**Calculated elastic constant C12, Poisson's ratio and transverse speed of sound of crystals of the NiAs type**

The elastic constant C12, Poisson's ratio and transverse speed of sound shown below were computed for 12 crystals of the NiAs type using PET-OMat-S in UPET.

```
crystal  C12 (GPa)  Poisson's ratio  transverse speed of sound (km/s)
AuSi         92.49            0.459                             0.923
NiS         116.77            0.435                             1.760
PtSb         96.37            0.406                             1.389
PdPb         77.13            0.401                             1.206
NiSe         98.24            0.385                             1.920
WN          302.58            0.348                             2.841
AlCu        105.87            0.346                             2.590
NiTe         78.96            0.339                             1.997
AlRh         89.90            0.321                             2.945
MoN         234.38            0.319                             3.841
CuSn         56.04            0.316                             1.884
CoBi         54.16            0.282                             1.957
```

Among these crystals, AuSi has the highest Poisson's ratio, at 0.459, while CoBi has the lowest, at 0.282. A higher transverse speed of sound generally goes along with a lower Poisson's ratio in this set. Not every pair follows this pattern. Although WN has a higher transverse speed of sound than CuSn, 2.841 km/s versus 1.884 km/s, its Poisson's ratio of 0.348 is higher than that of CuSn, which is 0.316.